**Crystals of space group R-3m that contain silver and their computed density, c-axis Drude plasma energy and electron–phonon coupling constant**

These are my PBEsol results from the unnamed code for 7 crystals of space group R-3m that contain silver, listing the density, c-axis Drude plasma energy and electron–phonon coupling constant of each.

| crystal | density (g/cm³) | c-axis Drude plasma energy (eV) | electron–phonon coupling λ |
|---|---|---|---|
| AgPt | 16.11 | 5.47 | 0.2 |
| Ag2Au | 13.64 | 7.80 | 0.2 |
| CdAg2 | 10.30 | 8.59 | 0.2 |
| InAg2 | 9.77 | 8.26 | 0.4 |
| Ag2Sn | 9.51 | 7.09 | 0.5 |
| CuAgSn | 8.55 | 4.70 | 0.3 |
| AlAg | 6.91 | 7.14 | 0.4 |

The density tells you little about the c-axis Drude plasma energy in this table. I don't see a consistent pattern. Of all the entries, CdAg2 comes out with the highest c-axis Drude plasma energy (8.59 eV), while the lowest c-axis Drude plasma energy belongs to CuAgSn (4.70 eV).